### Results for crystals that contain silver: shear modulus and volume per atom

Below you will find shear modulus and volume per atom of 9 crystals that contain silver. The numbers come from MACE-MPA-0 calculations run in MACE.

```
crystal,structure,shear modulus (GPa),volume per atom (Å³)
NaNb2AgO6,R3,33,12.72
Zn4Ni3Ag,Cmmm,37,13.09
Co3Cu2Ag2Rh,P1,47,13.51
Al2NiAg,R3m,34,15.05
CoAg2Sn,Pmm2,25,17.02
Na12In2CuAgO8,Amm2,14,18.60
AlAg2BS4,I-4,23,19.03
CuAg2Sn3,P6_3/mmc,11,22.49
K3NbAg6P2S12,I222,11,24.10
```

The volume per atom is largest for K3NbAg6P2S12, at 24.10 Å³, and smallest for NaNb2AgO6, at 12.72 Å³. Sorting by volume per atom mostly sorts by shear modulus in reverse: crystals with a larger volume per atom generally show a lower shear modulus. Co3Cu2Ag2Rh goes against this: its volume per atom is larger than that of NaNb2AgO6 (13.51 Å³ against 12.72 Å³), yet its shear modulus is higher (47 GPa against 33 GPa). Calculations like these do not tell us whether every one of these crystals can actually be made, and some exist only on paper.